I calculated the mean nearest-neighbour distance and formation energy for 9 crystals that contain zirconium with PBE, using the unnamed plane-wave code, and put the results in the table below. Calculations of this kind can't show whether all of these crystals can be made. A few of them exist only on paper so far.

```
crystal      structure  mean nearest-neighbour distance (Å)  formation energy (eV/atom)
YZr2Ti            P3m1                                3.080                        0.13
ZrTiSe4          P-4m2                                2.640                       −0.91
ZrTi3Si4        Cmc2_1                                2.506                       −0.79
ZrNi6Si3Ge3      P-6m2                                2.418                       −0.43
ZrVCo2Si2       Pmn2_1                                2.392                       −0.69
Zr2CN             C2/m                                2.311                       −1.38
Zr2HfTiN4           Cm                                2.225                       −1.68
ZrTi3N4           Cmmm                                2.147                       −1.67
Sr2ZrVO6        P4/mmm                                2.138                       −2.95
```

There is a general tendency for the formation energy to be higher where the mean nearest-neighbour distance is larger, with some exceptions. A case that breaks the pattern is ZrTiSe4. Its mean nearest-neighbour distance is larger than that of ZrNi6Si3Ge3 (2.640 Å vs. 2.418 Å), and still its formation energy is lower, −0.91 eV/atom against −0.43 eV/atom for ZrNi6Si3Ge3. Of all the crystals listed, YZr2Ti has the highest formation energy and Sr2ZrVO6 the lowest formation energy: 0.13 eV/atom and −2.95 eV/atom, respectively. Averaged over the 3 crystals that contain silicon, the formation energy is −0.64 eV/atom, compared with −1.41 eV/atom for the others. ZrTi3N4 and Sr2ZrVO6 have nearly the same mean nearest-neighbour distance (2.147 Å and 2.138 Å), but clearly different values of formation energy: −1.67 eV/atom and −2.95 eV/atom.